Table of formation energy and maximum atomic spin moment for crystals that contain titanium

The values in this table are formation energy and maximum atomic spin moment for 10 crystals that contain titanium, calculated in VASP at the rev-vdW-DF2 level. The mean atomic mass in the table is not a calculated result. It follows directly from the formula.

| crystal | formation energy (eV/atom) | max. spin moment of an atom (μB) | mean atomic mass (u) |
|---|---|---|---|
| TiMnSe2Br2 (Pmm2) | -0.979 | 3.868 | 70.1 |
| TiMnPbO4 (I4mm) | -1.956 | 2.976 | 53.4 |
| HfTiVTe2S4 (Cm) | -1.093 | 1.461 | 73.4 |
| TiNiBr2O2 (Pmm2) | -1.744 | 1.422 | 49.7 |
| Ti2VSe4S2 (P3m1) | -1.099 | 1.015 | 58.5 |
| TiIrBr6 (C2/c) | -1.005 | 0.841 | 89.9 |
| TiCl3 (P-31m) | -1.789 | 0.833 | 38.6 |
| TiBiO3 (P4mm) | -2.218 | 0.392 | 61.0 |
| TiMo3Te3S5 (P3m1) | -0.743 | 0.211 | 73.2 |
| TiSi3SnC3 (P3m1) | 0.007 | 0.205 | 35.9 |

Of all the entries, TiMnSe2Br2 comes out with the largest maximum atomic spin moment (3.868 μB) and TiSi3SnC3 with the smallest (0.205 μB). In this table there is no clear relation between the maximum atomic spin moment and the formation energy.